Calculated lattice parameter b and density of states near the Fermi level of crystals of space group Pmmm that contain silicon

Calculated values (PBE, Quantum ESPRESSO 7.5) of the lattice parameter b and density of states near the Fermi level are listed for 13 crystals of space group Pmmm that contain silicon.

```
crystal     b (Å)  DOS within 0.2 eV of the Fermi level (states/eV per atom)
ZrTiSi2     3.882                                                      0.520
Hf2SiGe     3.929                                                      0.444
TiTaSi2     3.767                                                      0.553
Hf2VMoSi4   4.565                                                      0.823
ZrTiSiGe    3.853                                                      0.542
HfTiSiGe    3.830                                                      0.537
CoRuMo2Si2  4.120                                                      0.667
ZrTi2VSi4   4.378                                                      0.597
TiVSi2      3.768                                                      0.697
HfTiSi2     3.859                                                      0.513
ZrHfSi2     3.912                                                      0.464
Hf2NbMoSi4  4.727                                                      0.637
TiNbSi2     3.776                                                      0.604
```

Lattice parameter b and density of states near the Fermi level appear unrelated in these data. Down the group, the density of states near the Fermi level falls throughout: TiVSi2 0.697 states/eV per atom, TiNbSi2 0.604 states/eV per atom, TiTaSi2 0.553 states/eV per atom.